**Crystals that contain beryllium: volume per atom and band gap**

The volume per atom and band gap given here for 11 crystals that contain beryllium were obtained by calculation, using r2SCAN as implemented in the unnamed plane-wave code. Please keep in mind that the mean atomic mass follows from the formula alone and did not come out of the calculations.

```
crystal               mean atomic mass (u)  volume per atom (Å³)  band gap (eV)
BeO (rock salt)                      12.51                  5.93           9.49
MgBe3Te4 (P-43m)                     70.22                 25.34           2.53
Zn3Be3TeSe5 (Cm)                     62.14                 20.89           2.48
MgBeC4 (Cmmm)                        13.56                 11.34           2.42
MgBeC (half-Heusler)                 15.11                  9.94           1.28
BeCu2GeTe4 (I-4)                     89.89                 25.61           0.17
BeCuS2 (P-4m2)                       34.17                 15.76           0.00
Be12Ni (I4/mmm)                      12.83                  8.16           0.00
BePd (CsCl type)                     57.72                 11.13           0.00
Be2Pb2AsP3 (R3m)                     75.03                 21.82           0.00
TaBe2 (cubic Laves)                  66.32                 11.49           0.00
```

The band gap does not follow the mean atomic mass in any clear way here.